## Computed minimum direct gaps for a set of crystals of space group Cmcm that contain oxygen

The minimum direct gaps given here for 9 crystals of space group Cmcm that contain oxygen were obtained by calculation, with PBE as the method and Quantum ESPRESSO 7.5 as the code. The geometries entering the workflow had already been relaxed using PBEsol, not the method of the property calculations. The mean atomic mass is not a calculated result. It follows directly from the chemical formula.

| crystal | mean atomic mass (u) | minimum direct gap (eV) |
|---|---|---|
| MgSO4 | 20.1 | 5.862 |
| Al2SiO5 | 20.3 | 5.720 |
| NaH2ClO | 15.3 | 5.269 |
| LiTaO3 | 47.2 | 3.833 |
| MgCrO4 | 23.4 | 2.466 |
| ZnSn2O5 | 47.8 | 1.226 |
| CuAgO | 62.5 | 1.096 |
| Ag2SiO3 | 48.6 | 1.048 |
| NbCuO3 | 40.9 | 0.188 |

- The largest minimum direct gap in this set belongs to MgSO4 (5.862 eV), and the smallest minimum direct gap belongs to NbCuO3 (0.188 eV).
- Comparing the columns shows that a smaller minimum direct gap mostly accompanies a higher mean atomic mass, even if the pattern has exceptions.
- Not every pair fits the tendency. The mean atomic mass of ZnSn2O5 (47.8 u) is higher than that of NbCuO3 (40.9 u), but the minimum direct gap of ZnSn2O5, 1.226 eV, is larger than the 0.188 eV found for NbCuO3.
- The comparison of LiTaO3 with ZnSn2O5 shows that nearly equal mean atomic mass (47.2 u against 47.8 u) can come with a clearly different minimum direct gap (3.833 eV against 1.226 eV).